The table lists 12 crystals of space group Pm-3m with their volume per atom and density. We calculated these values with optB88-vdW, using VASP.

```
crystal   volume per atom (Å³)  density (g/cm³)
Lu3TlC                   21.54             11.4
Y3TlC                    23.51              6.8
Sn                       29.44              6.7
Sb                       30.41              6.6
Ba3PbO                   33.40              6.3
Sc3TlC                   18.64              6.3
Sr3PbO                   27.50              5.9
Ba3GaO                   31.64              5.2
Ca3PbO                   22.55              5.1
Sr3GaO                   26.77              4.3
Ca3GaO                   21.55              3.2
Na3LiCl4                 20.75              2.2
```

Among these crystals, the volume per atom is largest for Ba3PbO (33.40 Å³). It is smallest for Sc3TlC (18.64 Å³). The density and the volume per atom show no clear relation in this table.

The relation used is simple. Density equals the mean atomic mass divided by the volume per atom. In units of u and Å³, the result times 1.6605 is in g/cm³. We separate the 3 crystals that contain carbon from the rest. Their mean volume per atom is 21.23 Å³, against 27.11 Å³ for the others. Y3TlC and Sn have nearly the same density, at 6.8 g/cm³ and 6.7 g/cm³. Their volumes per atom differ clearly, at 23.51 Å³ and 29.44 Å³.